# The volume per atom, density and formation energy of crystals of two elements

This table collects calculated values of volume per atom, density and formation energy for 8 crystals of two elements. The calculations used SevenNet-0 as implemented in SevenNet. No calculation enters the mean atomic mass. It is derived from the formula of each crystal.

```
crystal  structure  mean atomic mass (u)  volume per atom (Å³)  density (g/cm³)  formation energy (eV/atom)
W4N3        I4/mmm                 111.1                  11.3           16.338                     -0.1157
Ni4W          I4/m                  83.7                  11.7           11.875                     -0.1730
Ni2Ge         Pnma                  63.3                  11.9            8.843                     -0.3274
TiCu     CsCl type                  55.7                  14.6            6.334                     -0.0902
NbW2        I4/mmm                 153.5                  16.8           15.168                     -0.1669
RbF      CsCl type                  52.2                  20.7            4.188                     -2.5522
Si7Ge3        Imm2                  41.4                  21.3            3.235                     -0.0090
Si5Ge7          Cm                  54.1                  22.1            4.064                     -0.0168
```

Where the volume per atom is larger, the density is usually lower. NbW2 and Ni2Ge form an exception. The volume per atom of NbW2 (16.8 Å³) is larger than that of Ni2Ge (11.9 Å³). Even so, the density of NbW2 (15.168 g/cm³) is higher than that of Ni2Ge (8.843 g/cm³). Of the two crystals, NbW2 has the larger volume per atom. It is nonetheless the denser one. The reason is the mean atomic mass, which is 153.5 u for NbW2 and 63.3 u for Ni2Ge. The heavier atoms more than offset the extra volume.